# Effective electron mass, band gap and effective hole mass for a set of crystals of four elements

The following table gathers calculated effective electron mass, band gap and effective hole mass for 10 crystals of four elements. The calculations were performed in SIESTA 5.4.2 at the vdW-DF2 level. The geometries used here are those obtained from an earlier relaxation with PBE. The mean atomic mass is not a result of the calculations but follows directly from the chemical formula.

| crystal | electron mass (mₑ) | mean atomic mass (u) | band gap (eV) | hole mass (mₑ) |
|---|---|---|---|---|
| Ba2SrTi3O9 (P-3m1) | 0.6 | 43.32 | 1.74 | 1.2 |
| GaIn2BiO6 (R3) | 1.1 | 60.43 | 2.00 | 2.8 |
| LuYTa2O8 (P2) | 2.1 | 62.81 | 4.08 | 2.9 |
| LaLu2BiO6 (P-3m1) | 0.5 | 79.38 | 1.32 | 1.7 |
| AlGaIn2N4 (Cm) | 0.1 | 47.80 | 0.88 | 0.3 |
| LaGa2BiO6 (P-3m1) | 0.6 | 58.33 | 2.25 | 2.4 |
| ScAlIn2N4 (Cm) | 0.2 | 44.70 | 1.39 | 1.4 |
| Cs2Au2Br3Cl3 (Fmm2) | 0.3 | 100.58 | 0.80 | 0.3 |
| Ga2InB3N6 (P3m1) | 0.5 | 30.89 | 0.74 | 1.0 |
| AlGaIn2O6 (R3) | 0.2 | 42.23 | 1.99 | 1.8 |

Taken as a whole, the table shows the effective hole mass increasing with the band gap, albeit not in every case. Compare Ba2SrTi3O9 with LaLu2BiO6: the band gap is larger for Ba2SrTi3O9 (1.74 eV, against 1.32 eV), whereas the effective hole mass is smaller (1.2 mₑ, against 1.7 mₑ). A mean band gap of 2.23 eV is found for the 6 crystals that contain oxygen, and one of 0.95 eV for the remaining crystals. Of the crystals in the table, LuYTa2O8 has the largest band gap, at 4.08 eV, and Ga2InB3N6 the smallest, at 0.74 eV.